In this experiment 8 crystals of space group P4mm were calculated with PW91 in SIESTA, and their degree of spin polarisation near the Fermi level and net spin moment per atom are set out below. The structures used here come from an earlier relaxation carried out with PBEsol. Only the mean atomic mass is not a computed value. It is given by the formula of each crystal.

\begin{tabular}{lrrr}
\hline
crystal & degree of spin polarisation (\%) & mean atomic mass (u) & net moment per atom (μB) \\
\hline
Mn2Cu2AsP & 16.6 & 57.1 & 0.809 \\
BiFeO3 & 15.6 & 62.6 & 0.972 \\
Mn2Cu2SbAs & 42.1 & 72.3 & 1.249 \\
MnFeNiPd & 53.2 & 69.0 & 1.897 \\
Mn2Cu2PbAs & 28.7 & 86.5 & 1.328 \\
Mn2Cu2BiAs & 35.0 & 86.8 & 1.355 \\
Li2Cr2CS & 2.7 & 27.0 & 0.137 \\
ScFeBC & 46.8 & 30.9 & 0.391 \\
\hline
\end{tabular}

The net spin moment per atom and the mean atomic mass broadly go together: crystals whose net spin moment per atom is larger mostly have a higher mean atomic mass. The tendency fails for MnFeNiPd relative to Mn2Cu2PbAs: the net spin moment per atom is larger for MnFeNiPd (1.897 μB, as against 1.328 μB), whereas the mean atomic mass is lower (69.0 u, as against 86.5 u). The 5 crystals that contain manganese have a mean net spin moment per atom of 1.328 μB, the remainder one of 0.500 μB.